**Calculated formation energy and elastic constant C33 for crystals of space group I-4**

For 7 crystals of space group I-4, the formation energy and elastic constant C33 given here were computed at the MACE-MPA-0 level using MACE. These results do not indicate whether every crystal listed can be made. Some of them exist only on paper.

| crystal | formation energy (eV/atom) | C33 (GPa) |
|---|---|---|
| SiSnSe4 | -0.386 | 28 |
| CaCu2PbSe4 | -0.558 | 44 |
| BeSeO4 | -1.485 | 71 |
| AgSnBO4 | -1.583 | 81 |
| BAsO4 | -1.845 | 109 |
| AgSiBO4 | -2.178 | 172 |
| Zr2HfNbO8 | -3.303 | 322 |

The formation energies range from -3.303 eV/atom for Zr2HfNbO8 to -0.386 eV/atom for SiSnSe4. Without exception, the order of the crystals by elastic constant C33 runs opposite to their order by formation energy. Splitting the table by whether the crystals contain selenium gives mean formation energies of -0.810 eV/atom for those 3 and -2.227 eV/atom for the rest.